**Table: formation energy and volume per atom of crystals of space group R3m**

For 12 crystals of space group R3m, the table lists formation energy and volume per atom. These are calculated values, obtained with PET-OMat-S in UPET. Unlike the other values, the mean atomic mass does not depend on the calculations, only on the formula. Calculations of this kind can't tell us whether all of these crystals can actually be made, and some of them exist only on paper.

\begin{tabular}{lrrr}
\hline
crystal & mean atomic mass (u) & formation energy (eV/atom) & volume per atom (Å³) \\
\hline
NiCuAgSn & 87.2 & 0.0389 & 15.6 \\
Al2BiAs & 84.5 & -0.1196 & 28.3 \\
CoCuTeSe & 82.3 & 0.0015 & 17.8 \\
Ni2AsI & 79.8 & 0.1056 & 21.3 \\
ZrHf2Nb2N5 & 70.4 & -1.4862 & 11.5 \\
AlGaIn2P4 & 56.3 & -0.3482 & 23.6 \\
SrAsH & 54.5 & -0.7218 & 22.6 \\
TiAl3Ni3Mo & 50.1 & -0.3444 & 13.4 \\
YSc2In2N5 & 47.8 & -1.0087 & 12.7 \\
Si3Sn2C3 & 44.7 & 1.1063 & 17.0 \\
Ca4Si5Ge3 & 43.2 & -0.4058 & 23.3 \\
LiGaS2 & 35.2 & -0.9225 & 20.6 \\
\hline
\end{tabular}

Comparing formation energy with volume per atom across these crystals, I find no recognisable pattern. Split the table into the 3 crystals that contain arsenic and the rest, and the mean volume per atom is 24.1 Å³ in the first group and 17.3 Å³ in the second. Of all the crystals here, Al2BiAs has the largest volume per atom (28.3 Å³) and ZrHf2Nb2N5 the smallest (11.5 Å³).